Listed below are 12 crystals that contain scandium with their minimum direct gaps, calculated in GPAW 26.7.0 at the RPBE level. The geometries had been relaxed with PBE before the present calculations. The mean atomic mass requires no calculation. It is fixed by the formula.

```
crystal             minimum direct gap (eV)  mean atomic mass (u)
Sc3GaO6 (R3)                           4.40                    30
LaScO3 (P3m1)                          3.73                    46
ScGaO3 (R3c)                           3.73                    33
LuScAlInO6 (R3)                        3.71                    46
ScAlInBiO6 (R3)                        3.29                    49
ScAlGaInO6 (R3)                        3.10                    35
Sc2ZnO4 (spinel)                       3.08                    31
ScGaIn2O6 (R3)                         2.38                    44
ScAlN2 (C2/m)                          1.29                    25
Sc2InN3 (P-3m1)                        1.16                    41
ScAlN2 (I4_1/amd)                      1.12                    25
Sc2GeTe2Se2 (Imm2)                     0.59                    82
```

The minimum direct gap ranges from 0.59 eV for Sc2GeTe2Se2 to 4.40 eV for Sc3GaO6. The mean atomic mass and the minimum direct gap appear unrelated in these data. Splitting the table gives 8 crystals that contain oxygen, with a mean minimum direct gap of 3.43 eV. The other crystals average 1.04 eV.